I ran MACE-MPA-0+D3(BJ) calculations in MACE for 9 crystals of space group Fm-3m that contain oxygen, and the table collects the resulting lattice parameter a, density and formation energy. One caveat: whether all of these crystals can be made is not something this kind of calculation answers, and some exist only on paper.

```
crystal    a (Å)  density (g/cm³)  formation energy (eV/atom)
Ca2TiSiO6  7.420              4.1                      -3.265
SrCaTi2O6  7.782              4.5                      -3.352
Sr2LaNbO6  8.626              5.2                      -3.083
SrCaSn2O6  8.128              5.7                      -2.408
Ca2SnPbO6  8.273              5.9                      -2.017
Ba2TiSnO6  8.142              6.6                      -2.891
CsLiTa2O6  8.078              7.5                      -2.652
Ba2SnPbO6  8.476              7.6                      -2.191
La2HfZnO6  8.059              7.8                      -3.125
```

On the whole, the formation energy rises along with the lattice parameter a: where the lattice parameter a is larger, the formation energy is usually higher too. An example that does not fit is Sr2LaNbO6 against SrCaSn2O6: 8.626 Å against 8.128 Å in lattice parameter a, but -3.083 eV/atom against -2.408 eV/atom in formation energy, so the formation energy of Sr2LaNbO6 is lower. The mean lattice parameter a is 7.781 Å for the 3 crystals that contain titanium and 8.273 Å for all the others. Sr2LaNbO6 has the largest lattice parameter a, at 8.626 Å, while Ca2TiSiO6 has the smallest, at 7.420 Å.